Work function and density of states near the Fermi level of films that contain aluminium

The table below gives the work function and density of states near the Fermi level of 10 films that contain aluminium. All values were obtained from optB88-vdW calculations carried out in SIESTA. The structures were not relaxed in this step but had already been optimised with PBEsol.

```
crystal        crystal structure                    film  work function (eV)  DOS within 0.2 eV of the Fermi level (states/eV per atom)
Al2InCu2(010)                  –  9 Å, In at the surface                 4.0                                                      0.371
Al2NiRh(110)              P4/mmm                   4.1 Å                 4.7                                                      0.558
Ti2AlC(11-20)           P6_3/mmc                   6.1 Å                 3.1                                                      0.716
Al6Co(100)                I4/mmm                   7.0 Å                 3.8                                                      0.595
AlPd(110)              CsCl type                   6.5 Å                 4.6                                                      0.401
MgAl2Cu2(010)                  –  9 Å, Mg at the surface                 3.3                                                      0.396
TiAlRu2(110)             Heusler                   4.3 Å                 4.5                                                      1.095
Al3Ni(010)                  Pnma                   7.3 Å                 3.7                                                      0.483
Al2CoNi(100)                P2_1                  13.7 Å                 4.5                                                      0.639
AlNi3(111)            Cu3Au type                   6.1 Å                 4.7                                                      1.031
```

Separating the table into the 4 crystals that contain nickel and the others gives mean work functions of 4.4 eV and 3.9 eV respectively. For the crystals in the table, the work function and the density of states near the Fermi level appear to be unrelated.